Calculations with RPBE, performed in VASP, provide the volume per atom, formation energy and band gap of 9 crystals of space group P-4m2, which are shown in the table.

```
crystal     volume per atom (Å³)  formation energy (eV/atom)  band gap (eV)
YTaO4                     12.006                       -2.85           2.42
ScTaO4                    11.152                       -2.85           2.63
LaTaO4                    13.148                       -2.73           2.12
AlBN2                      8.328                       -0.81           3.09
Al2GaInSb4                32.572                       -0.17           0.20
GaInSb2                   34.387                       -0.16           0.00
Fe2Co3Pt3                 13.449                       -0.16           0.00
Fe2Co3Ni3                 11.398                       -0.06           0.00
Fe2Co3Pd3                 13.336                       -0.02           0.00
```

The formation energy and the band gap tend to move in opposite directions: most crystals with a higher formation energy have a smaller band gap. Not every pair follows this rule. With -0.81 eV/atom against -2.85 eV/atom, AlBN2 has a higher formation energy than YTaO4, but its band gap is larger: 3.09 eV compared with 2.42 eV. Averaged over the 3 crystals that contain oxygen, the formation energy is -2.81 eV/atom. For the remaining crystals the mean is -0.23 eV/atom.